# Mean nearest-neighbour distance, surface energy, ionisation energy and band gap of films with (11-20) faces

For 10 films with (11-20) faces, the mean nearest-neighbour distance, surface energy, ionisation energy and band gap were calculated with r2SCAN. The calculations were run in VASP, and the results are collected in the table.

| crystal | crystal structure | film | mean nearest-neighbour distance (Å) | surface energy (J/m²) | ionisation energy (eV) | band gap (eV) |
|---|---|---|---|---|---|---|
| KClO3(11-20) | R3m | 5.7 Å | 1.736 | 0.18 | 6.889 | 6.21 |
| Cd2PCl(11-20) | P3m1 | 4.3 Å | 2.469 | 0.21 | 5.823 | 2.21 |
| MnZnS2(11-20) | P3m1 | 3.8 Å | 2.278 | 0.45 | 5.668 | 1.91 |
| Ca2PI(11-20) | R-3m | 12.9 Å | 2.909 | 0.78 | 3.953 | 1.79 |
| LuZnCuAs2(11-20) | P3m1 | 4.0 Å | 2.479 | 0.77 | 4.694 | 1.41 |
| BaCd2P2(11-20) | P-3m1 | 4.5 Å | 2.680 | 0.64 | 4.074 | 1.38 |
| GaInSb2(11-20) | R3m | 4.5 Å | 2.664 | 0.39 | 5.046 | 1.27 |
| AlGaAsN(11-20) | R3m | 7.1 Å | 2.001 | 0.29 | 5.224 | 0.76 |
| GaHgSbTe(11-20) | R3m | 6.6 Å | 2.661 | 0.32 | 5.078 | 0.52 |
| AlIn2SbP2(11-20) | P-3m1 | 3.8 Å | 2.484 | 0.41 | 4.905 | 0.18 |

Of all crystals in the table, Ca2PI(11-20) has the lowest ionisation energy (3.953 eV) and KClO3(11-20) the highest (6.889 eV). Crystals with a higher surface energy tend to have a lower ionisation energy.

An exception is found for MnZnS2(11-20) and GaInSb2(11-20): the surface energy of MnZnS2(11-20) is higher (0.45 J/m² against 0.39 J/m²), yet its ionisation energy is higher (5.668 eV against 5.046 eV). The mean ionisation energy is 4.689 eV for the 4 crystals that contain phosphorus and 5.433 eV for all others.